Calculated effective electron mass, effective hole mass and band gap of crystals of four elements

For 8 crystals of four elements I computed the effective electron mass, effective hole mass and band gap with r2SCAN+D3(BJ). The calculations were carried out in the unnamed code, and the table summarizes the results. I took the crystal structures from earlier relaxations performed with PBE+D3(BJ).

```json
[
  {"crystal": "CaMg2HgO4", "structure": "R3m", "electron mass (mₑ)": 0.43, "hole mass (mₑ)": 1.43, "band gap (eV)": 1.621},
  {"crystal": "In6TeSe2S3", "structure": "Cm", "electron mass (mₑ)": 0.13, "hole mass (mₑ)": 0.23, "band gap (eV)": 0.783},
  {"crystal": "ZrHfSn2S8", "structure": "Pm", "electron mass (mₑ)": 0.77, "hole mass (mₑ)": 0.62, "band gap (eV)": 1.138},
  {"crystal": "Ga2In2TeSe3", "structure": "R3m", "electron mass (mₑ)": 0.08, "hole mass (mₑ)": 0.38, "band gap (eV)": 0.314},
  {"crystal": "LiGeH3O3", "structure": "Pna2_1", "electron mass (mₑ)": 1.00, "hole mass (mₑ)": 2.86, "band gap (eV)": 4.009},
  {"crystal": "SrHgPBr", "structure": "Pmm2", "electron mass (mₑ)": 0.29, "hole mass (mₑ)": 0.95, "band gap (eV)": 0.656},
  {"crystal": "Bi3SbTe5Se", "structure": "Cm", "electron mass (mₑ)": 0.13, "hole mass (mₑ)": 0.08, "band gap (eV)": 0.374},
  {"crystal": "LiSiH3O3", "structure": "Pna2_1", "electron mass (mₑ)": 1.13, "hole mass (mₑ)": 3.00, "band gap (eV)": 5.157}
]
```

I observe a general tendency for the effective hole mass to be larger in crystals whose effective electron mass is larger, with some exceptions. I find a departure from this tendency in Bi3SbTe5Se and Ga2In2TeSe3. The effective electron mass is 0.13 mₑ for Bi3SbTe5Se and 0.08 mₑ for Ga2In2TeSe3, so it is larger for Bi3SbTe5Se, yet the effective hole mass of Bi3SbTe5Se, 0.08 mₑ, is smaller than the 0.38 mₑ of Ga2In2TeSe3. Of the crystals in the table, LiSiH3O3 has the largest effective hole mass, 3.00 mₑ, and Bi3SbTe5Se has the smallest, 0.08 mₑ.

These calculations leave open whether each crystal can be made. Some of the structures exist only on paper.